### Electron affinity, mean nearest-neighbour distance and ionisation energy of sheets that contain selenium

The table below lists electron affinity, mean nearest-neighbour distance and ionisation energy for 12 sheets that contain selenium. These are calculated values, obtained with LDA using GPAW.

| crystal | form | electron affinity (eV) | mean nearest-neighbour distance (Å) | ionisation energy (eV) |
|---|---|---|---|---|
| WTeSe | single layer | 4.7 | 2.582 | 4.78 |
| Ga2TeSe | 2 layers | 4.1 | 2.478 | 5.10 |
| MoSe2 | 3 layers | 4.3 | 2.500 | 5.22 |
| Bi2Te2Se | 2 layers | 4.9 | 3.017 | 5.25 |
| WSe2 | turned 180°, Se over Se | 3.9 | 2.506 | 5.37 |
| AlSe | 4 layers | 4.3 | 2.432 | 5.52 |
| HfSe2 | 3 layers | 5.4 | 2.635 | 5.53 |
| ZrSe2 | 5 layers | 5.6 | 2.653 | 5.60 |
| BiSb3Se6 | single layer | 5.1 | 2.782 | 5.64 |
| InSe | 2 layers | 4.7 | 2.614 | 5.81 |
| HgPbSe2 | single layer | 5.5 | 2.667 | 5.84 |
| ZrHfSeS3 | single layer | 5.5 | 2.532 | 6.09 |

Bi2Te2Se has the largest mean nearest-neighbour distance, at 3.017 Å, while AlSe has the smallest, at 2.432 Å. In most cases, a crystal whose electron affinity is larger also has a mean nearest-neighbour distance that is larger. The trend does not hold everywhere. ZrHfSeS3 has a larger electron affinity than Bi2Te2Se (5.5 eV vs. 4.9 eV), and still its mean nearest-neighbour distance (2.532 Å) is smaller than that of Bi2Te2Se (3.017 Å). WSe2 and AlSe break the pattern as well. Although AlSe has the larger electron affinity (4.3 eV, compared with 3.9 eV for WSe2), its mean nearest-neighbour distance of 2.432 Å is smaller than the 2.506 Å of WSe2.